**Table of density of states near the Fermi level and maximum atomic spin moment for manganese-doped crystals**

This table contains calculated density of states near the Fermi level and maximum atomic spin moment for 8 manganese-doped crystals. Method: LDA. Code: SIESTA. All calculations use structures previously relaxed with PBEsol.

```
crystal   crystal structure                                                              defect  DOS within 0.4 eV of the Fermi level (states/eV per atom)  max. spin moment of an atom (μB)
VFe2N3                 P3m1                                          Mn-doped, cell of 24 atoms                                                       0.74                             1.048
SiGe3Sn4               P3m1  Mn-doped, +3% biaxial strain in the (0001) plane, cell of 32 atoms                                                       0.24                             3.720
Ta2Nb2C3                R3m                                          Mn-doped, cell of 28 atoms                                                       0.41                             2.017
SiGe2C                 P3m1                                          Mn-doped, cell of 32 atoms                                                       0.17                             3.845
Al                      hcp                                          Mn-doped, cell of 48 atoms                                                       0.43                             2.357
TiVSi4                 Amm2                                          Mn-doped, cell of 36 atoms                                                       0.50                             1.025
Co3Si              P6_3/mmc                                          Mn-doped, cell of 24 atoms                                                       1.34                             1.769
CoSi2              fluorite                                          Mn-doped, cell of 24 atoms                                                       0.44                             0.466
```

A higher density of states near the Fermi level mostly goes with a smaller maximum atomic spin moment in these crystals. The trend does not hold for Mn-doped Co3Si relative to Mn-doped CoSi2: density of states near the Fermi level 1.34 states/eV per atom against 0.44 states/eV per atom, maximum atomic spin moment 1.769 μB against 0.466 μB. The crystal with the higher density of states near the Fermi level thus has the larger maximum atomic spin moment. Mn-doped SiGe2C has the largest maximum atomic spin moment in the table, 3.845 μB. The smallest is that of Mn-doped CoSi2, 0.466 μB.